A table of maximum zone-centre phonon frequency without LO shift and minimum optical phonon frequency for crystals that contain titanium

The maximum zone-centre phonon frequency without LO shift and minimum optical phonon frequency shown for these 9 crystals that contain titanium are calculated values, obtained with PET-OMat-S in UPET 0.3.1. Unlike the other columns, the mean atomic mass comes straight from the formula rather than from the calculations.

| crystal | mean atomic mass (u) | max. phonon at Γ, no LO shift (cm⁻¹) | min. optical phonon at Γ (cm⁻¹) |
|---|---|---|---|
| TiCu (P4/nmm) | 56 | 310.13 | 173.31 |
| TiNbAl4 (F222) | 41 | 334.03 | -61.09 |
| ZrTi2PdSi4 (Pmmm) | 51 | 374.52 | -117.13 |
| TiV3Co8 (P-4m2) | 56 | 393.86 | -70.07 |
| BaTiInSi2 (Cmmm) | 71 | 427.15 | -32.41 |
| TiPtN2 (R-3m) | 68 | 435.88 | -25.14 |
| TiSi (Pnma) | 38 | 440.60 | 167.87 |
| Ti2Nb3MoN6 (Cm) | 46 | 610.17 | -84.61 |
| Ti3VO8 (Cm) | 27 | 876.51 | 122.44 |

Set against each other, the minimum optical phonon frequencies and mean atomic masses of these crystals scatter without a clear pattern. No other crystal in the table reaches the minimum optical phonon frequency of TiCu, 173.31 cm⁻¹, and none falls below that of ZrTi2PdSi4, -117.13 cm⁻¹. Imaginary phonon frequencies appear in the table as negative numbers. Any such entry means the structure, as shown, is not stable. A calculation can describe a crystal without showing that it can be made. Some of the crystals here exist only on paper.